# Calculated mean nearest-neighbour distance, density of states near the Fermi level, Fermi velocity and minimum optical phonon frequency of elemental crystals

For 6 elemental crystals, the mean nearest-neighbour distance, density of states near the Fermi level, Fermi velocity and minimum optical phonon frequency were calculated with revPBE using SIESTA. The results are given in the table below.

| crystal | structure | mean nearest-neighbour distance (Å) | DOS within 0.2 eV of the Fermi level (states/eV per atom) | mean Fermi velocity (×10⁵ m/s) | min. optical phonon at Γ (cm⁻¹) |
|---|---|---|---|---|---|
| Ag | hcp | 2.954 | 0.29 | 13.39 | 72.1 |
| Ti | hcp | 2.896 | 1.10 | 2.71 | 128.9 |
| Li | hcp | 3.081 | 0.49 | 7.98 | 136.8 |
| Ir | hcp | 2.742 | 1.24 | 5.10 | 116.9 |
| Al | P6_3/mmc | 2.842 | 0.40 | 13.03 | 81.4 |
| Cu | hcp | 2.587 | 0.33 | 9.74 | 105.0 |

- The Fermi velocity ranged from 2.71 ×10⁵ m/s for Ti to 13.39 ×10⁵ m/s for Ag.
- When the crystals were compared pairwise, the one with the higher Fermi velocity usually had the lower density of states near the Fermi level.
- For Ir and Ti, the relation was reversed: Ir had the higher Fermi velocity (5.10 ×10⁵ m/s, compared with 2.71 ×10⁵ m/s), yet its density of states near the Fermi level (1.24 states/eV per atom) was higher than that of Ti (1.10 states/eV per atom).